# Formation energy, shear modulus and elastic constant C12 of crystals of space group P-3m1

Table of formation energy, shear modulus and elastic constant C12, calculated with PET-OMAD-S in UPET, covering 15 crystals of space group P-3m1. The column of mean atomic mass was worked out from the formulae, not calculated.

| crystal | formation energy (eV/atom) | shear modulus (GPa) | C12 (GPa) | mean atomic mass (u) |
|---|---|---|---|---|
| Sc3C2Cl | -1.072 | 71.12 | 55 | 32 |
| Al3AsP2 | -0.326 | 46.11 | 60 | 36 |
| MgZn2N2 | -0.288 | 60.83 | 106 | 37 |
| Na2InCl3 | -1.461 | 11.94 | 13 | 45 |
| Mg3As2 | -0.609 | 24.47 | 45 | 45 |
| Y2GaN3 | -1.240 | 38.90 | 145 | 48 |
| ScIn2N3 | -0.575 | 100.49 | 112 | 53 |
| Zr2RuN3 | -1.227 | 151.81 | 140 | 54 |
| NbMo3N4 | -0.756 | 200.58 | 224 | 55 |
| YNbBe2Ge2 | -0.538 | 104.90 | 67 | 58 |
| Ru3Si2 | -0.356 | 68.30 | 186 | 72 |
| Cd2SnS3 | -0.515 | 28.62 | 51 | 73 |
| Cd6SeS5 | -0.530 | 34.48 | 52 | 76 |
| Ba2SnS3 | -1.524 | 23.96 | 30 | 82 |
| Ta4V6SiGe | -0.334 | 77.71 | 135 | 94 |

The elastic constant C12 broadly follows the shear modulus: a higher shear modulus usually comes with a higher elastic constant C12. YNbBe2Ge2 goes against this: its shear modulus is higher than that of Y2GaN3 (104.90 GPa against 38.90 GPa), yet its elastic constant C12 of 67 GPa is lower than the 145 GPa of Y2GaN3. Range of elastic constant C12: from 13 GPa for Na2InCl3 up to 224 GPa for NbMo3N4. Averaged over the 5 crystals that contain nitrogen, the elastic constant C12 is 145 GPa. The remaining crystals average 69 GPa.